For 15 crystals of four elements, maximum atomic spin moment and volume per atom were calculated with PBE+U using VASP. The results are given below. The column for mean atomic mass is derived from the composition alone.

| crystal | structure | max. spin moment of an atom (μB) | volume per atom (Å³) | mean atomic mass (u) |
|---|---|---|---|---|
| RbKCo2F6 | P4/mmm | 2.77 | 14.3 | 35.6 |
| Ca2V2PbO8 | R3m | 0.00 | 14.1 | 39.8 |
| Na2V3CrO8 | P1 | 3.65 | 12.1 | 27.1 |
| Mn2FeSbO6 | P2_1/c | 4.62 | 11.2 | 38.3 |
| LiLaMnO4 | P4/nmm | 3.07 | 12.0 | 37.8 |
| La2CrFeO6 | P2_1/c | 4.27 | 12.4 | 48.2 |
| Ba3Nb2FeO9 | C2/m | 3.75 | 14.3 | 53.2 |
| Y2CrNiO6 | P2_1/c | 2.60 | 11.2 | 38.4 |
| La8V2Ni2O17 | C2 | 1.87 | 13.8 | 55.3 |
| V2In2Bi2O9 | Pbam | 1.88 | 15.4 | 59.6 |
| Li2Co3SbO8 | R-3m | 0.00 | 10.0 | 31.5 |
| CaCr4Fe3O12 | Im-3 | 4.26 | 10.4 | 30.4 |
| EuFeCo3C | P6/mmm | 6.72 | 12.7 | 66.1 |
| Mg2FeNi3O8 | R-3m | 4.17 | 10.6 | 29.2 |
| V4CoNiO12 | C2 | 2.72 | 14.0 | 28.5 |

Averaged over the 6 crystals that contain iron, the maximum atomic spin moment is 4.63 μB. Averaged over the rest, it is 2.06 μB. From these data, no systematic connection between maximum atomic spin moment and volume per atom can be stated.